### Lattice parameter c, Poisson's ratio and volume per atom of crystals of space group Pmm2 that contain selenium

The table below lists lattice parameter c, Poisson's ratio and volume per atom for 13 crystals of space group Pmm2 that contain selenium. All values were calculated with PET-OMat-S in UPET 0.3.1. Not all of these crystals are known to be makeable. Calculations of this kind cannot settle that. Some exist only on paper.

| crystal | c (Å) | Poisson's ratio | volume per atom (Å³) |
|---|---|---|---|
| Rb2Li2SeS | 7.49 | 0.23 | 25.700 |
| Zn2Cd2Te3Se | 6.33 | 0.31 | 31.202 |
| ZnHgTeSe | 6.26 | 0.32 | 30.010 |
| MgZnCd2Te3Se | 6.36 | 0.32 | 32.325 |
| Mg2Cd2Te3Se | 6.41 | 0.34 | 33.526 |
| CdHgTeSe | 6.43 | 0.34 | 33.457 |
| Mg2Cd2Te2SeS | 6.22 | 0.34 | 30.645 |
| Cd4TeSe2S | 6.22 | 0.34 | 30.366 |
| Hg4SeS3 | 6.07 | 0.34 | 27.902 |
| MgCdSeS | 5.92 | 0.35 | 26.413 |
| Cu3TeSe | 5.86 | 0.36 | 18.335 |
| Hg4TeSeS2 | 6.25 | 0.38 | 30.286 |
| CaCdSeS | 6.21 | 0.40 | 30.706 |

Poisson's ratio and lattice parameter c mostly move in opposite directions. Where the Poisson's ratio is higher, the lattice parameter c is usually smaller. Compare Hg4TeSeS2 with Hg4SeS3. Hg4TeSeS2 has the higher Poisson's ratio of the two, 0.38 against 0.34. Its lattice parameter c is still larger, 6.25 Å against 6.07 Å. The Poisson's ratio of CaCdSeS is the highest here, 0.40. The Poisson's ratio of Rb2Li2SeS is the lowest, 0.23.